For 9 point defects in crystals that contain cadmium, the defect formation energy, maximum shift of a host atom and gap between filled and empty levels were calculated with PBEsol in GPAW. The results follow.

```
crystal    crystal structure                                               defect  defect formation energy (eV)  max. shift of a host atom (Å)  gap between filled and empty levels (eV)
In2CdSe4                 I-4                  In-on-Cd antisite, cell of 35 atoms                           0.7                           0.05                                       0.0
Zn2CdHgS4               P3m1                  Cd-on-Hg antisite, cell of 32 atoms                          -0.9                           0.04                                       0.8
CdZnS2                  P3m1           Cd vacancy (site 2 of 3), cell of 35 atoms                           3.6                           0.24                                       0.0
CdSnO3                   R32                  Sn-on-Cd antisite, cell of 30 atoms                           0.4                           0.25                                       0.0
ZnCdTe2                P-4m2                         Zn vacancy, cell of 31 atoms                           2.3                           0.20                                       0.0
Cd3Se2S                 P3m1           Se vacancy (site 1 of 4), cell of 35 atoms                           2.6                           0.78                                       0.9
Cd2SeS                  P3m1  Cd vacancy (next to 3 S and 1 Se), cell of 35 atoms                           3.7                           0.27                                       0.0
Al2CdSe4                 I-4                    Cd interstitial, cell of 36 atoms                           2.9                           0.34                                       0.0
CdAs2O6                P-31m                    As interstitial, cell of 28 atoms                           5.1                           1.64                                       0.0
```

Of all entries, the As interstitial in CdAs2O6 has the highest defect formation energy, at 5.1 eV. The Cd-on-Hg antisite in Zn2CdHgS4 has the lowest, at -0.9 eV. Crystals with a higher defect formation energy tend to have a larger maximum shift of a host atom as well. Compare the Cd vacancy in CdZnS2 and the Se vacancy in Cd3Se2S. The defect formation energy is higher for the Cd vacancy in CdZnS2 (3.6 eV) than for the Se vacancy in Cd3Se2S (2.6 eV), while the maximum shift of a host atom is smaller for the Cd vacancy in CdZnS2 (0.24 Å) than for the Se vacancy in Cd3Se2S (0.78 Å). The defects are neutral. Their energies refer to atoms exchanged with the pure elements.